# Maximum atomic spin moment and change in volume per atom for point defects in crystals that contain oxygen

For each of 9 point defects in crystals that contain oxygen, the table gives maximum atomic spin moment and change in volume per atom. These are PBE results obtained with VASP 6.6.1.

| crystal | crystal structure | defect | max. spin moment of an atom (μB) | change in volume (%) |
|---|---|---|---|---|
| NiO | I4/mmm | 12.5% Fe, +2.4% biaxial strain in the (001) plane | 3.842 | 1.1 |
| Ga2NiO4 | R3m | Li-doped, cell of 28 atoms | 1.600 | -1.3 |
| Ba2CaOsO6 | Fm-3m | 16.7% N | 0.530 | 1.2 |
| BaTiO3 | R3m | 8.33% N | 0.470 | 0.7 |
| MgZnO2 | P3m1 | 11.1% Ag | 0.299 | 1.8 |
| SrZrNb2O8 | C2 | 6.25% As | 0.291 | 13.3 |
| SiO2 | C2/c | Bi-doped, cell of 36 atoms | 0.217 | 7.0 |
| ZnSiO3 | R32 | Sb-doped, cell of 40 atoms | 0.216 | 4.1 |
| ZnSnO3 | R3c | Bi-doped, cell of 40 atoms | 0.143 | 2.0 |

The maximum atomic spin moment of NiO with 12.5% Fe, 3.842 μB, is the largest in the table. That of Bi-doped ZnSnO3, 0.143 μB, is the smallest. In most cases, the larger the maximum atomic spin moment, the smaller the change in volume per atom. One exception: SrZrNb2O8 with 6.25% As, with maximum atomic spin moment 0.291 μB, has a change in volume per atom of 13.3 %, while Bi-doped ZnSnO3, with maximum atomic spin moment 0.143 μB, has 2.0 %. So SrZrNb2O8 with 6.25% As has the larger maximum atomic spin moment but its change in volume per atom is larger.